The following table gives the calculated formation energy, band gap, density and mean nearest-neighbour distance of 11 crystals of space group I4/mmm that contain fluorine. The calculations were carried out with PBE in GPAW.

| crystal | formation energy (eV/atom) | band gap (eV) | density (g/cm³) | mean nearest-neighbour distance (Å) |
|---|---|---|---|---|
| Cu3Br4F2 | -0.70 | 0.0 | 4.27 | 2.20 |
| Cs2AuF4 | -1.93 | 0.0 | 5.47 | 2.46 |
| Mg3Br4F2 | -2.08 | 3.3 | 3.03 | 2.28 |
| Cs2AgF4 | -2.08 | 0.0 | 4.89 | 2.47 |
| CsRb3Br2F2 | -2.12 | 4.2 | 3.31 | 3.29 |
| Cd2SnF6 | -2.17 | 1.6 | 5.76 | 2.40 |
| Cs2CuF4 | -2.22 | 0.0 | 4.81 | 2.33 |
| K2NiF4 | -2.33 | 1.7 | 3.21 | 2.21 |
| Ca3Br4F2 | -2.59 | 4.1 | 2.53 | 2.52 |
| K2MgCrF6 | -2.86 | 1.2 | 3.09 | 2.16 |
| K2MgF4 | -3.11 | 6.4 | 2.73 | 2.21 |

As a rule, though not without exceptions, the crystals with the larger band gaps are those with the lower densities. An exception is provided by Cd2SnF6 and Cu3Br4F2. The band gap is larger for Cd2SnF6, at 1.6 eV compared with 0.0 eV, yet the density of Cd2SnF6 is higher, at 5.76 g/cm³ compared with 4.27 g/cm³. The 3 crystals that contain magnesium have a mean band gap of 3.6 eV, while the mean for the remaining crystals is 1.4 eV.